Table of point defects in crystals that contain phosphorus with distance to the site's neighbours and change in volume per atom

Here we collect distance to the site's neighbours and change in volume per atom of 9 point defects in crystals that contain phosphorus, each value calculated with CHGNet 0.3.0+D3(BJ) using the chgnet package.

```
crystal	crystal structure	defect	mean distance to neighbours (Å)	change in volume (%)
GaAlP2	Cm	25% Ni, +0.8% biaxial strain in the (001) plane	2.1957	-3.0
B3P2N	Cmc2_1	C-doped, cell of 48 atoms	1.6819	-2.5
BaCd2P2	P-3m1	O-doped, cell of 30 atoms	2.6543	-0.9
GaIn2P3	Imm2	Mg-doped, cell of 30 atoms	2.4845	-0.3
Mg6SbPN2	P4/mmm	10% O	2.1413	0.1
Ga8As7P	Pm	12.5% Ge	2.4710	0.6
Al5GaSb2P4	Cm	Ge-doped, cell of 24 atoms	2.4749	1.7
RuPSe	P2_1/c	12.5% Te	2.5379	2.6
BPO4	I-4	20% Zn	1.9046	8.2
```

The change in volume per atom is largest for BPO4 with 20% Zn (8.2 %) and smallest for GaAlP2 with 25% Ni (−3.0 %). In this table the distance to the site's neighbours and the change in volume per atom show no clear relation.